# Exercise: effective hole mass and minimum direct gap for crystals that contain indium

The table holds calculated effective hole mass and minimum direct gap for 11 crystals that contain indium. The method was optB86b-vdW, and the program was VASP 6.6.1. Structure relaxation was done earlier, with PBEsol. The mean atomic mass was worked out from the formula. It is not a result of the calculations. A calculation like this does not show that a crystal can be made. Some of these crystals exist only on paper.

| crystal | structure | hole mass (mₑ) | mean atomic mass (u) | minimum direct gap (eV) |
|---|---|---|---|---|
| Lu3InN4 | I4/mmm | 0.3 | 86.97 | 0.7 |
| InBiO3 | C2/m | 1.0 | 74.36 | 2.0 |
| LaScInBiO6 | Pm | 2.2 | 60.37 | 2.1 |
| AlGa2In3P6 | P31m | 0.2 | 58.06 | 1.0 |
| YScInN3 | I4mm | 0.4 | 48.45 | 0.7 |
| AlInS3 | R-3c | 0.3 | 47.60 | 1.3 |
| ScInN2 | I4_1/amd | 0.5 | 46.95 | 1.8 |
| InAlN2 | R3m | 0.4 | 42.45 | 0.9 |
| ScInO3 | C2/m | 2.8 | 41.55 | 3.0 |
| AlInO3 | R-3c | 1.8 | 37.96 | 2.3 |
| Al2GaInN4 | P3m1 | 0.8 | 36.82 | 1.0 |

Now group the crystals. Those that contain oxygen number 4. Their minimum direct gap averages 2.4 eV, against 1.1 eV for the others. As a rule, the minimum direct gap is larger in the crystals whose effective hole mass is larger. The rule is not strict. Compare YScInN3 and AlGa2In3P6. The effective hole mass is larger for YScInN3, 0.4 mₑ against 0.2 mₑ. Still, the minimum direct gap of YScInN3 is smaller, 0.7 eV against 1.0 eV. Compare InAlN2 and AlInS3 as well. The effective hole mass is 0.4 mₑ for InAlN2 and 0.3 mₑ for AlInS3. The larger effective hole mass thus belongs to InAlN2. Even so, the minimum direct gap of InAlN2 (0.9 eV) is smaller than that of AlInS3 (1.3 eV).